**Table of electron affinity and layer spacing for sheets that contain iodine**

The values in the following table are the electron affinity and layer spacing of 7 sheets that contain iodine. I obtained them from rVV10 calculations carried out in the unnamed code.

\begin{tabular}{lrrr}
\hline
crystal & form & electron affinity (eV) & layer spacing (Å) \\
\hline
GeSnI2Br2 & 3 layers & 4.453 & 6.652 \\
GePbI2Br2 & 2 layers & 4.455 & 6.653 \\
InBiI2Br4 & 2 layers & 4.755 & 6.532 \\
Ge3SnI8 & 3 layers & 4.095 & 6.964 \\
ZnI2 & 2 layers & 3.770 & 6.239 \\
MgI2 & 2 layers & 3.034 & 6.836 \\
ThTe2I2 & 2 layers & 4.603 & 7.229 \\
\hline
\end{tabular}

The largest electron affinity in the table belongs to InBiI2Br4 (4.755 eV), the smallest to MgI2 (3.034 eV). Sorting the crystals by electron affinity brings no clear order into their layer spacing. Among the crystals that contain bromine, 3 in all, the electron affinity averages 4.554 eV. The remaining crystals average 3.875 eV.